The values in this table are calculated band gaps for 8 crystals of space group P3m1, obtained with LDA as implemented in SIESTA 5.4.2. Structures used here come from an earlier relaxation with HSE06. No calculation is needed for the mean atomic mass, which follows from the formula.

| crystal | mean atomic mass (u) | band gap (eV) |
|---|---|---|
| ZnS | 49 | 2.098 |
| AlGa2N3 | 35 | 2.608 |
| ScInN2 | 47 | 0.802 |
| RbGaSbH | 69 | 0.537 |
| MgS | 28 | 3.307 |
| AgGaS2 | 60 | 0.745 |
| CdS | 72 | 1.021 |
| MgSnPbSe3 | 98 | 0.201 |

At 3.307 eV, the band gap of MgS is the largest in the table. The smallest is that of MgSnPbSe3, at 0.201 eV. Across the table, the band gap tends to be smaller in crystals whose mean atomic mass is higher. CdS and AgGaS2 go against this tendency. The mean atomic mass of CdS is higher (72 u against 60 u), yet its band gap is larger: 1.021 eV against 0.745 eV. The band gaps given here come from LDA, which usually yields values below measured gaps.